Crystals of the CsCl type that contain iron: Drude plasma energy, product of resistivity and mean free path and net spin moment per atom

Here we have 6 crystals of the CsCl type that contain iron, and the table gives their Drude plasma energy, product of resistivity and mean free path and net spin moment per atom as we calculate them with PBEsol in VASP 6.6.1.

<table>
<tr><th>crystal</th><th>Drude plasma energy (eV)</th><th>resistivity × mean free path (×10⁻¹⁶ Ω m²)</th><th>net moment per atom (μB)</th></tr>
<tr><td>VFe</td><td>5.599</td><td>5.4</td><td>0.4</td></tr>
<tr><td>FeW</td><td>5.789</td><td>6.4</td><td>0.9</td></tr>
<tr><td>CrFe</td><td>5.827</td><td>4.9</td><td>0.9</td></tr>
<tr><td>FeRh</td><td>5.912</td><td>7.4</td><td>2.1</td></tr>
<tr><td>NbFe</td><td>6.179</td><td>6.3</td><td>0.5</td></tr>
<tr><td>FeCo</td><td>6.386</td><td>7.1</td><td>2.2</td></tr>
</table>

FeCo has the largest net spin moment per atom in the table, 2.2 μB, and VFe has the smallest, 0.4 μB. The table shows a clear tendency. Crystals whose net spin moment per atom is larger mostly have a product of resistivity and mean free path that is larger too. Not every pair follows it. CrFe has a net spin moment per atom of 0.9 μB and NbFe one of 0.5 μB, but the product of resistivity and mean free path of CrFe is 4.9 ×10⁻¹⁶ Ω m², which is smaller than the 6.3 ×10⁻¹⁶ Ω m² of NbFe.